Density of states near the Fermi level, maximum atomic spin moment and work function across films with (100) faces

We calculate the density of states near the Fermi level, maximum atomic spin moment and work function of 8 films with (100) faces with PBE in SIESTA and collect the values in the table below.

| crystal | crystal structure | film | DOS within 0.2 eV of the Fermi level (states/eV per atom) | max. spin moment of an atom (μB) | work function (eV) |
|---|---|---|---|---|---|
| Mn2SiGe(100) | P2_1 | 9.2 Å | 0.71 | 3.00 | 4.2 |
| FeNi(100) | C2/m | 16.5 Å | 0.98 | 2.92 | 4.7 |
| Mn3Fe3Si4Ge8(100) | – | 9 Å, Si at the surface | 0.60 | 2.39 | 4.6 |
| LaMnSi(100) | P4/nmm | 8.0 Å | 1.01 | 2.38 | 2.5 |
| SrFe2As2(100) | I4/mmm | 7.9 Å | 0.86 | 2.16 | 3.6 |
| BaCoCuAs2(100) | I-4m2 | 8.3 Å | 0.72 | 1.12 | 3.4 |
| LiLaVO4(100) | P4/nmm | 7.6 Å | 0.32 | 1.02 | 2.8 |
| Ni5Pd(100) | C2/m | 18.6 Å | 1.78 | 0.76 | 4.7 |

Mn2SiGe(100) has the largest maximum atomic spin moment in the table, 3.00 μB, and Ni5Pd(100) the smallest, 0.76 μB. Across these crystals, the maximum atomic spin moment does not follow the work function in any clear way. We split the table: the 3 crystals that contain silicon average 2.59 μB in maximum atomic spin moment, the others 1.60 μB.